**Results for crystals of four elements: formation energy and Poisson's ratio**

For 14 crystals of four elements, the formation energy and Poisson's ratio were calculated with SevenNet-0, using SevenNet. The results are given in the table below.

```
crystal      structure  formation energy (eV/atom)  Poisson's ratio
Hf2Ti2NbC5        Imm2                     -0.8640             0.27
Al12SbAs2P9         Cm                     -0.5686             0.32
Cs2LiLaI6        Fm-3m                     -1.6305             0.32
ZnAl4CuO8        F-43m                     -2.4838             0.32
Ni3SnPbS2         R-3m                     -0.3635             0.33
Cs2Ni2PdSe4       C2/m                     -0.6891             0.34
MgPbB4C4          P2/m                     -0.0208             0.35
Sr2LiRuO6         I4/m                     -1.9150             0.35
NiPtRu2Si4          Pm                     -0.6291             0.35
AlGaTlSb3         Imm2                     -0.0714             0.36
HgSnTeSe          Ima2                     -0.1827             0.38
CdCu2SiO4       Pmn2_1                     -1.3570             0.39
Al5CoNi3Cu        P4mm                     -0.5830             0.39
Al4NiPtIr2          Pm                     -0.8687             0.41
```

Of all crystals listed, Al4NiPtIr2 has the highest Poisson's ratio (0.41), while Hf2Ti2NbC5 has the lowest (0.27). No clear connection between the formation energy and the Poisson's ratio can be seen among these crystals. Although the formation energy of Hf2Ti2NbC5 (-0.8640 eV/atom) is close to that of Al4NiPtIr2 (-0.8687 eV/atom), their Poisson's ratio differs clearly: 0.27 against 0.41.